## Crystals that contain phosphorus compared by density, minimum optical phonon frequency and maximum zone-centre phonon frequency without LO shift

Below are the density, minimum optical phonon frequency and maximum zone-centre phonon frequency without LO shift of 7 crystals that contain phosphorus. Each value comes from a PET-OMat-S calculation carried out in UPET 0.3.1.

| crystal | structure | density (g/cm³) | min. optical phonon at Γ (cm⁻¹) | max. phonon at Γ, no LO shift (cm⁻¹) |
|---|---|---|---|---|
| Ta2As3P | Cm | 9.6 | 113.58 | 319.05 |
| Mg3AsP | Pmm2 | 2.6 | 101.35 | 353.81 |
| Al2SbP | R-3m | 4.3 | 99.82 | 320.79 |
| Al2Ga2As3P | Pm | 4.1 | 77.25 | 401.83 |
| AlInAsP | R3m | 4.1 | 67.12 | 362.26 |
| Al4Sb3P | Pmm2 | 3.8 | 59.08 | 384.90 |
| Ga2B3P2N3 | Cm | 4.4 | -210.83 | 984.72 |

The highest minimum optical phonon frequency belongs to Ta2As3P (113.58 cm⁻¹) and the lowest to Ga2B3P2N3 (-210.83 cm⁻¹). The maximum zone-centre phonon frequency without LO shift and the minimum optical phonon frequency largely run against each other: a higher maximum zone-centre phonon frequency without LO shift usually comes with a lower minimum optical phonon frequency. Not every pair fits, however. Compared with Al2SbP, Mg3AsP has the higher maximum zone-centre phonon frequency without LO shift, 353.81 cm⁻¹ against 320.79 cm⁻¹, and still its minimum optical phonon frequency of 101.35 cm⁻¹ is higher than the 99.82 cm⁻¹ of Al2SbP. Negative values in the phonon table are how imaginary frequencies are written, so any structure whose row contains one is not stable in this form.